Band gap and formation energy of crystals of space group R3m

Let's look at 10 crystals of space group R3m. We use VASP with r2SCAN+D3(BJ) to calculate their band gap and formation energy, and the table sums them up. One column is not a calculated result: the mean atomic mass, which we read off the formula.

| crystal | band gap (eV) | formation energy (eV/atom) | mean atomic mass (u) |
|---|---|---|---|
| ReMoS4 | 0.00 | -0.717 | 68.4 |
| WTeS | 0.75 | -0.468 | 114.5 |
| SiC | 2.34 | -0.384 | 20.0 |
| Al3In2Sb5 | 1.09 | -0.199 | 91.9 |
| Bi2Te2Se | 0.82 | -0.307 | 150.4 |
| TaSe2 | 0.00 | -0.925 | 113.0 |
| MoSeS | 0.92 | -0.897 | 69.0 |
| VSe2 | 0.00 | -0.834 | 69.6 |
| PtSeS | 0.50 | -0.456 | 102.0 |
| NbSe2 | 0.00 | -0.977 | 83.6 |

Group the 6 crystals that contain selenium together, and their mean band gap comes to 0.37 eV. The rest come to 1.04 eV. Band gap and formation energy tend to move together here: a larger band gap usually comes with a higher formation energy. Compare MoSeS with PtSeS. With 0.92 eV against 0.50 eV, MoSeS has the larger band gap, yet its formation energy of -0.897 eV/atom comes out lower than the -0.456 eV/atom we find for PtSeS.